## Calculated work function, surface energy and density of states near the Fermi level for films with (10-10) faces that contain tin

The table below lists the work function, surface energy and density of states near the Fermi level of 6 films with (10-10) faces that contain tin, calculated with PBEsol in SIESTA 5.4.2.

| crystal | crystal structure | film | work function (eV) | surface energy (J/m²) | DOS within 0.2 eV of the Fermi level (states/eV per atom) |
|---|---|---|---|---|---|
| CoPdSn2(10-10) | P-3m1 | 10.2 Å | 4.092 | 1.4 | 0.726 |
| CuAu3Sn4(10-10) | P-3m1 | 3.7 Å | 4.296 | 0.8 | 0.446 |
| CuAuSn2(10-10) | P-3m1 | 14.7 Å | 4.175 | 1.0 | 0.448 |
| CoSn(10-10) | P6/mmm | 6.0 Å | 4.165 | 1.8 | 1.155 |
| AuSn(10-10) | NiAs type | 11.3 Å | 4.245 | 0.9 | 0.522 |
| CoCuSn2(10-10) | P-3m1 | 13.8 Å | 4.161 | 1.4 | 0.723 |

The surface energy and the work function tend to run in opposite directions: where the surface energy is higher, the work function is usually smaller. An exception: CoSn(10-10) has a higher surface energy than CoPdSn2(10-10) (1.8 J/m² and 1.4 J/m²), but the work function of CoSn(10-10), 4.165 eV, is larger than that of CoPdSn2(10-10), 4.092 eV. The 3 crystals that contain gold have a mean work function of 4.239 eV. The others have a mean of 4.139 eV.